### Band gaps across crystals of three elements

Calculations with mBJ in VASP supplied the band gaps for the 8 crystals of three elements listed here. All structures entered the calculations already relaxed, the relaxation having been done with r2SCAN. The mean atomic mass is included for reference. It depends only on the formula and not on any calculation.

```
crystal             mean atomic mass (u)  band gap (eV)
TiZnO3 (R-3)                       32.25          3.902
Cu2PbO2 (C2/c)                     73.26          0.564
YHO2 (Pmn2_1)                      30.48          6.508
LuTlSe2 (R-3m)                    134.32          1.794
Al2InAs3 (Imm2)                    65.59          1.914
MgCdTe2 (R3m)                      97.98          2.244
K2Zn6O7 (P4_2/mnm)                 38.83          2.763
Mg2Zn5O7 (R3m)                     34.82          2.755
```

Broadly speaking, mean atomic mass and band gap move in opposite directions in this table. The tendency does not hold everywhere. For LuTlSe2, the mean atomic mass is 134.32 u, above the 73.26 u of Cu2PbO2, but the band gap of LuTlSe2, 1.794 eV, is larger than that of Cu2PbO2, 0.564 eV.